Crystals that contain calcium: band gaps

We calculated the band gaps of 9 crystals that contain calcium. The method was LDA. The calculations ran in SIESTA 5.4.2. The atomic positions and cells had already been relaxed with r2SCAN. The mean atomic mass comes from the formula alone. No calculation was needed for it.

| crystal | band gap (eV) | mean atomic mass (u) |
|---|---|---|
| Ca3MgO4 (Pmmm) | 3.7 | 26.07 |
| Ca2Ni2O5 (P4/mmm) | 0.0 | 30.84 |
| CaFePF (P4/nmm) | 0.0 | 36.47 |
| SrCaZr2O6 (P4/mmm) | 3.1 | 40.61 |
| SrCaNb2O6 (P4/mmm) | 0.0 | 40.95 |
| BaCaZr2O6 (I-42m) | 3.6 | 45.59 |
| CaIrO3 (Cmcm) | 0.0 | 56.06 |
| CaSn2PbO6 (Pmm2) | 1.0 | 58.07 |
| CaSn2PbO6 (Fm-3m) | 1.1 | 58.07 |

The mean atomic mass of SrCaZr2O6 is 40.61 u, close to the 40.95 u of SrCaNb2O6. Yet the band gap of SrCaZr2O6 is 3.1 eV, while that of SrCaNb2O6 is 0.0 eV. Compare the mean atomic mass with the band gap. No clear pattern appears.

LDA usually gives band gaps that are smaller than measured values.